Runs in Elk 10.4.9 with PW91 gave the minimum direct gaps of the 16 crystals of three elements listed in the table. The calculations started from structures already relaxed with PBEsol. Mean atomic masses were taken from the formulas, not from the calculations.

<table>
<tr><th>crystal</th><th>structure</th><th>mean atomic mass (u)</th><th>minimum direct gap (eV)</th></tr>
<tr><td>MgZnTe2</td><td>R3m</td><td>86.22</td><td>1.4</td></tr>
<tr><td>GaAlSb2</td><td>P3m1</td><td>85.06</td><td>0.2</td></tr>
<tr><td>TiNiSn</td><td>half-Heusler</td><td>75.09</td><td>1.2</td></tr>
<tr><td>CaCd2P2</td><td>P-3m1</td><td>65.37</td><td>0.9</td></tr>
<tr><td>BaZrO3</td><td>cubic perovskite</td><td>55.31</td><td>3.4</td></tr>
<tr><td>LaYO3</td><td>P3m1</td><td>55.16</td><td>4.4</td></tr>
<tr><td>KTaO3</td><td>cubic perovskite</td><td>53.61</td><td>2.8</td></tr>
<tr><td>BaTiO3</td><td>P4mm</td><td>46.64</td><td>2.3</td></tr>
<tr><td>BaTiO3</td><td>Pm</td><td>46.64</td><td>2.3</td></tr>
<tr><td>LaAlO3</td><td>P3m1</td><td>42.78</td><td>2.8</td></tr>
<tr><td>SrTiO3</td><td>cubic perovskite</td><td>36.70</td><td>2.2</td></tr>
<tr><td>SrTiO3</td><td>Amm2</td><td>36.70</td><td>2.3</td></tr>
<tr><td>KNbO3</td><td>cubic perovskite</td><td>36.00</td><td>2.2</td></tr>
<tr><td>KNbO3</td><td>Amm2</td><td>36.00</td><td>2.8</td></tr>
<tr><td>ScAlN2</td><td>P4/mmm</td><td>24.99</td><td>0.7</td></tr>
<tr><td>AlBP2</td><td>P3m1</td><td>24.93</td><td>1.3</td></tr>
</table>

No clear tendency linked the mean atomic mass to the minimum direct gap among these crystals. The largest minimum direct gap in the table was found for LaYO3, at 4.4 eV. The smallest minimum direct gap was that of GaAlSb2, at 0.2 eV.